# Crystals that contain mercury: effective hole mass, band gap and effective electron mass

Calculations with r2SCAN in GPAW gave the effective hole mass, band gap and effective electron mass of 6 crystals that contain mercury, which are collected in this table.

| crystal | structure | hole mass (mₑ) | band gap (eV) | electron mass (mₑ) |
|---|---|---|---|---|
| CaHgC2O6 | R-3 | 1.892 | 2.7 | 0.88 |
| HgP2 | P2_1/c | 0.195 | 0.3 | 0.20 |
| Zn5HgTe6 | P3m1 | 0.272 | 1.0 | 0.09 |
| Zn3HgSe4 | P3m1 | 0.293 | 0.7 | 0.09 |
| Mg2ZnCd2Hg3Te8 | Cm | 0.207 | 0.9 | 0.09 |
| ZnCd2HgSe4 | P3m1 | 0.194 | 0.6 | 0.07 |

The effective hole mass tended to follow the band gap. Crystals whose band gap was larger generally showed a larger effective hole mass. One counterexample was Zn5HgTe6, whose band gap of 1.0 eV was larger than that of Zn3HgSe4, at 0.7 eV. Its effective hole mass, 0.272 mₑ, was nevertheless smaller than the 0.293 mₑ found for Zn3HgSe4. The band gap ranged from 0.3 eV for HgP2 to 2.7 eV for CaHgC2O6.